**Computed density, density of states near the Fermi level, minimum optical phonon frequency and volume per atom of selected crystals that contain boron**

The table below gives the density, density of states near the Fermi level, minimum optical phonon frequency and volume per atom of 11 crystals that contain boron, calculated with r2SCAN in the unnamed code.

```
crystal    structure  density (g/cm³)  DOS within 0.2 eV of the Fermi level (states/eV per atom)  min. optical phonon at Γ (cm⁻¹)  volume per atom (Å³)
Mn2B          I4/mcm              7.8                                                      0.773                           230.24                   8.6
LiAgB2C2       P-3m1              5.1                                                      0.047                           -93.51                   8.8
VB              Cmcm              5.7                                                      0.275                           286.72                   9.0
TaB2          P6/mmm             12.3                                                      0.319                           409.34                   9.1
NbB2          P6/mmm              6.9                                                      0.327                           426.23                   9.2
NbB             Cmcm              7.5                                                      0.226                           222.01                  11.4
SnB3            R-3m              5.2                                                      0.225                           138.19                  12.1
HfTiB2        P4/mmm              8.0                                                      0.547                           172.53                  12.9
LaMgBN        P4/nmm              4.9                                                      0.301                            94.27                  15.8
AlBSb2          P3m1              4.9                                                      0.041                            57.20                  23.6
Ga3InBSb5        R3m              5.6                                                      0.047                            31.00                  27.9
```

In most cases, a crystal whose minimum optical phonon frequency is higher also has a higher density of states near the Fermi level. Compare VB with HfTiB2: the minimum optical phonon frequency is 286.72 cm⁻¹ for VB and 172.53 cm⁻¹ for HfTiB2, so VB has the higher minimum optical phonon frequency. Its density of states near the Fermi level, however, is lower, 0.275 states/eV per atom against 0.547 states/eV per atom. The density of states near the Fermi level is highest for Mn2B and lowest for AlBSb2, with values of 0.773 states/eV per atom and 0.041 states/eV per atom. In this table, a negative phonon frequency stands for an imaginary frequency. It means that the structure is not stable in this form.